All values in the table were calculated with CHGNet 0.3.0 using the chgnet package. They cover the lattice parameter a, lattice parameter b and maximum zone-centre phonon frequency without LO shift of 8 crystals of space group P2.

```
crystal     a (Å)  b (Å)  max. phonon at Γ, no LO shift (cm⁻¹)
ZnCdW2O8     4.91  5.928                                 826.8
MgCuW2O8     4.72  5.757                                 771.3
MgHgW2O8     4.97  5.968                                 782.7
MgCdW2O8     4.91  5.903                                 838.7
MgZnW2O8     4.74  5.777                                 803.4
HfSiGeO6     5.33  6.155                                1046.1
MgZnTe2O8    4.75  5.701                                 696.4
ZrHfNbMoO8   5.74  5.737                                 727.4
```

The maximum zone-centre phonon frequency without LO shift follows the lattice parameter b in most cases: a larger lattice parameter b, a higher maximum zone-centre phonon frequency without LO shift. MgHgW2O8 has a larger lattice parameter b than MgCdW2O8, 5.968 Å against 5.903 Å, but a lower maximum zone-centre phonon frequency without LO shift, 782.7 cm⁻¹ against 838.7 cm⁻¹. This runs against the trend.